### Density of states near the Fermi level and work function of films that contain molybdenum: Calculated Values

The table lists the density of states near the Fermi level and work function of 9 films that contain molybdenum, calculated with r2SCAN in the unnamed plane-wave code. Before these calculations, all structures had been relaxed with PBEsol.

```
crystal           crystal structure                    film  DOS within 0.2 eV of the Fermi level (states/eV per atom)  work function (eV)
WMo4C5(010)                    Amm2                  14.5 Å                                                       0.31               4.221
Mo5As4(110)                    I4/m                  20.3 Å                                                       0.46               4.190
W2MoSi5Ge(010)                   Cm                   9.1 Å                                                       0.47               4.313
Zr3W2MoC6(11-20)                  –  9 Å, Mo at the surface                                                       0.53               3.733
TaWMoP3(010)                   Amm2                   9.7 Å                                                       0.61               4.463
WMo2(001)                      Fmmm                   6.6 Å                                                       0.85               4.690
TiNi2Pt2Mo(010)                  Cm                   6.8 Å                                                       1.00               4.488
TiCoMo(010)                    Ima2                   8.8 Å                                                       1.12               3.647
TiMo(100)                      Cmmm                   7.8 Å                                                       1.17               3.625
```

The density of states near the Fermi level ranges from 0.31 states/eV per atom for WMo4C5(010) to 1.17 states/eV per atom for TiMo(100). The density of states near the Fermi level does not follow the work function in any clear way here. Of the crystals listed, 3 contain titanium. Their mean density of states near the Fermi level is 1.10 states/eV per atom, while that of the others is 0.54 states/eV per atom. For TaWMoP3(010), the work function is 4.463 eV and the density of states near the Fermi level 0.61 states/eV per atom. For TiNi2Pt2Mo(010), these are 4.488 eV and 1.00 states/eV per atom, close in the first but not in the second.